### Table of density and volume per atom: crystals of space group R-3m

Calculated with PBE in VASP 6.6.1: density and volume per atom of 15 crystals of space group R-3m. The mean atomic mass is not a calculated result. It follows from the formula.

```
crystal   mean atomic mass (u)  density (g/cm³)  volume per atom (Å³)
In3P2                    81.28              5.8                  23.1
LiZn3F2                  40.18              3.6                  18.5
Ga2Sb3                  100.95              6.3                  26.5
La3Hf2O3                102.71              8.2                  20.8
GeSe5                    77.91              5.1                  25.3
Ta2C3                    79.59              9.4                  14.1
Al3BSb2                  55.88              4.9                  19.0
HfTiH6                   29.05              7.2                   6.7
ZnCd2Te3                112.17              6.4                  28.9
Ga2S                     57.17              4.8                  19.8
LiTmH4                   29.98              5.5                   9.0
PrRh3H                   90.13              6.8                  21.9
Al3BN2                   19.96              3.6                   9.3
Li3SiS2                  18.84              1.3                  23.6
TaH                      90.98             14.9                  10.1
```

Crystals with a higher mean atomic mass mostly have a higher density as well. GeSe5 and HfTiH6 go against this. GeSe5 has the higher mean atomic mass (77.91 u against 29.05 u), yet its density is lower: 5.1 g/cm³ against 7.2 g/cm³. Despite heavier atoms, GeSe5 is the less dense one. Its volume per atom is 25.3 Å³, compared with 6.7 Å³ in HfTiH6, and since density is mean atomic mass divided by volume per atom, that settles it. The same break shows for Ga2Sb3 against Ta2C3. With the higher mean atomic mass, 100.95 u against 79.59 u, Ga2Sb3 still has a density that is lower, 6.3 g/cm³ against 9.4 g/cm³. Volume per atom decides it. For Ga2Sb3 it is 26.5 Å³, for Ta2C3 only 14.1 Å³. Because density is mean atomic mass over volume per atom, Ga2Sb3 ends up less dense than Ta2C3 in spite of its heavier atoms. Similar mean atomic mass does not mean similar density. For PrRh3H and TaH, the mean atomic mass is 90.13 u and 90.98 u, the density 6.8 g/cm³ and 14.9 g/cm³.